The table below lists the elastic constant C33, minimum optical phonon frequency and elastic constant C13 of 18 crystals of space group P3m1, all calculated with PET-OMat-S in UPET 0.3.1.

| crystal | C33 (GPa) | min. optical phonon at Γ (cm⁻¹) | C13 (GPa) |
|---|---|---|---|
| HfMoCN | 673 | 151 | 122.56 |
| NbCrW2N4 | 666 | 43 | 158.97 |
| Ti2Mo2CN3 | 658 | 108 | 176.68 |
| ZrMoCN | 485 | 152 | 155.64 |
| TiNbN | 361 | 162 | 123.51 |
| Co2Ni3Pd | 348 | 66 | 98.00 |
| FeNiMo | 333 | 76 | 72.09 |
| Co2NiMo2Si4 | 285 | 63 | 136.69 |
| Si3GeC2 | 232 | 125 | 101.09 |
| MgCdCu2O4 | 190 | 27 | 88.36 |
| CuPd2Sn | 184 | 65 | 102.79 |
| Al2Ga2SbN3 | 174 | 43 | 29.44 |
| Al6Sb3As2P | 118 | 36 | 30.52 |
| Si4Ge3Sn5 | 112 | 29 | 24.88 |
| Mg5Zn3SeS7 | 100 | 30 | 38.34 |
| MgZnSe2 | 89 | 53 | 30.68 |
| NiCuSn3 | 74 | 57 | 52.45 |
| Y2MgAu2Sn | 72 | 56 | 43.76 |

The elastic constant C13 and the elastic constant C33 tend to rise together: where the elastic constant C13 is higher, the elastic constant C33 is usually higher too. NiCuSn3 and Al2Ga2SbN3 go against this tendency. NiCuSn3 has the higher elastic constant C13 (52.45 GPa against 29.44 GPa), yet its elastic constant C33 is lower: 74 GPa against 174 GPa. Of all the crystals in the table, Ti2Mo2CN3 has the highest elastic constant C13, 176.68 GPa, and Si4Ge3Sn5 the lowest, 24.88 GPa. Among the crystals, 4 contain carbon. Their mean elastic constant C13 is 138.99 GPa, against 73.61 GPa for the others. A similar elastic constant C13 does not guarantee a similar elastic constant C33. For HfMoCN and TiNbN the elastic constant C13 is 122.56 GPa and 123.51 GPa, but the elastic constant C33 is 673 GPa and 361 GPa.